With SevenNet-l3i5 in SevenNet, the elastic constant C11, Poisson's ratio and elastic constant C33 were calculated for 11 crystals of space group P-3m1, and the table collects the results.

```
crystal     C11 (GPa)  Poisson's ratio  C33 (GPa)
In3Te2S            64            0.337       58.4
Ag8OF3             95            0.397      184.2
Al2Mo4CN          219            0.354      337.9
FeCo2Si6          224            0.439      242.5
Sr3ZrNb2O9        247            0.327      227.4
Ce2TiO6           262            0.332      257.7
TiTa2Co9          320            0.348      337.6
Al2Ni9Ge          321            0.329      334.1
TiAl4C4           331            0.232      325.5
Hf2TaC2N          443            0.280      439.3
HfTaC2            463            0.273      617.5
```

Crystals with a higher elastic constant C11 tend to have a lower Poisson's ratio. The tendency does not hold for FeCo2Si6 and In3Te2S: the elastic constant C11 of FeCo2Si6 is higher (224 GPa against 64 GPa), but its Poisson's ratio, 0.439, is higher than that of In3Te2S, 0.337.